# Germanium-doped crystals that contain arsenic: change in volume per atom and substitution energy

We ran PBEsol calculations in VASP on 12 germanium-doped crystals that contain arsenic, and what you see in the table are the resulting change in volume per atom and substitution energy.

| crystal | crystal structure | defect | change in volume (%) | substitution energy (eV) |
|---|---|---|---|---|
| Cu4SbAs | P4mm | Ge-doped, cell of 24 atoms | −0.164 | 0.06 |
| Al5SbAs4 | R3m | Ge-doped, cell of 40 atoms | 0.448 | 1.42 |
| CaFe2As2 | I4/mmm | Ge-doped, cell of 25 atoms | 0.018 | 0.45 |
| In6SbAs5 | P3m1 | Ge-doped, cell of 36 atoms | −0.009 | 1.04 |
| Al2AsP | R3m | Ge-doped, cell of 28 atoms | 0.280 | 1.94 |
| K2Be2AsP | P-6m2 | Ge-doped, cell of 24 atoms | 0.700 | 1.91 |
| NbMoAs2 | P-3m1 | Ge-doped, cell of 32 atoms | −0.045 | 0.38 |
| In3SbAs2 | P3m1 | Ge-doped, cell of 24 atoms | −1.882 | 0.52 |
| Al3Sb2As | P3m1 | Ge-doped, cell of 36 atoms | −1.396 | 0.56 |
| Ga5InAs4P2 | P3m1 | Ge-doped, cell of 36 atoms | 0.769 | 1.21 |
| AlGa2AsP2 | P3m1 | Ge-doped, cell of 24 atoms | 0.416 | 1.63 |
| Al5As2P3 | R3m | Ge-doped, cell of 40 atoms | 0.187 | 1.75 |

- The substitution energy spans from 0.06 eV for Ge-doped Cu4SbAs up to 1.94 eV for Ge-doped Al2AsP.
- If you sort by substitution energy, you'll see that the change in volume per atom mostly goes up along with it, so a higher substitution energy tends to come with a larger change in volume per atom.
- Not every crystal fits, though. Ge-doped Al2AsP has a substitution energy of 1.94 eV against 1.21 eV for Ge-doped Ga5InAs4P2, but its change in volume per atom, at 0.280 %, is smaller than the 0.769 % of Ge-doped Ga5InAs4P2.
- Averaged over the 5 crystals that contain phosphorus, the substitution energy is 1.69 eV, while the others come to 0.63 eV.